Minimum direct gap and effective electron mass in a set of crystals that contain arsenic

The minimum direct gap and effective electron mass tabulated here were calculated for 12 crystals that contain arsenic. The calculations used LDA and were run in CP2K. Prior to these calculations, all structures had been relaxed using PBEsol. The mean atomic mass listed here requires no calculation beyond averaging the atomic masses in the formula.

| crystal | structure | minimum direct gap (eV) | mean atomic mass (u) | electron mass (mₑ) |
|---|---|---|---|---|
| FeAsS | P2_1/c | 0.9 | 54 | 2.722 |
| Cs3As5O9 | P31m | 3.0 | 54 | 0.594 |
| AlAsO4 | P3_121 | 4.0 | 28 | 0.525 |
| Ag3AsS3 | R3c | 1.3 | 71 | 0.451 |
| InAsO4 | P3_121 | 2.4 | 42 | 0.384 |
| Al4Sb3As | Cm | 0.8 | 69 | 0.111 |
| Al3InAs4 | Pm | 1.1 | 62 | 0.083 |
| AlGa2As2P | P3m1 | 0.8 | 58 | 0.072 |
| Ga5As2P3 | R3m | 0.9 | 59 | 0.069 |
| Ga3InAsP3 | Cm | 0.8 | 61 | 0.062 |
| Ga5SbAs2P2 | Cm | 0.3 | 68 | 0.036 |
| Ga5As4P | R3m | 0.5 | 68 | 0.031 |

The largest effective electron mass in the table belongs to FeAsS (2.722 mₑ). The smallest effective electron mass belongs to Ga5As4P (0.031 mₑ). There is a general tendency for the effective electron mass to be larger where the minimum direct gap is larger, although the pattern is not strict. InAsO4 and FeAsS illustrate an exception: the minimum direct gap of InAsO4 (2.4 eV) is larger than that of FeAsS (0.9 eV), but the effective electron mass of InAsO4 (0.384 mₑ) is smaller than that of FeAsS (2.722 mₑ).